Computed band gap, ionisation energy and mean nearest-neighbour distance across films with (11-20) faces

We report the band gap, ionisation energy and mean nearest-neighbour distance of 7 films with (11-20) faces. The values were obtained from PBE calculations in Quantum ESPRESSO.

| crystal | crystal structure | film | band gap (eV) | ionisation energy (eV) | mean nearest-neighbour distance (Å) |
|---|---|---|---|---|---|
| Al2O3(11-20) | R3m | 6.1 Å | 3.9 | 6.639 | 1.79 |
| YAlO3(11-20) | R-3c | 8.0 Å | 3.9 | 6.366 | 1.95 |
| ZnBeO2(11-20) | P3m1 | 5.9 Å | 2.6 | 6.139 | 1.65 |
| MgZnSeS(11-20) | P3m1 | 6.1 Å | 2.7 | 6.034 | 2.37 |
| Zn2Hg2SeS3(11-20) | P3m1 | 8.2 Å | 1.3 | 5.843 | 2.40 |
| GaAlN2(11-20) | P3m1 | 6.3 Å | 2.2 | 5.833 | 1.85 |
| GaCuO2(11-20) | P6_3/mmc | 4.5 Å | 0.6 | 4.786 | 1.85 |

The highest ionisation energy in the table belongs to Al2O3(11-20), at 6.639 eV, and the lowest ionisation energy to GaCuO2(11-20), at 4.786 eV. A higher ionisation energy generally goes with a larger band gap, although not in every case.

ZnBeO2(11-20) and MgZnSeS(11-20) run against this tendency. ZnBeO2(11-20) has the higher ionisation energy of the two (6.139 eV against 6.034 eV), yet its band gap is smaller (2.6 eV against 2.7 eV). Separating the 3 crystals that contain aluminium from the rest gives mean ionisation energy values of 6.279 eV and 5.700 eV, respectively.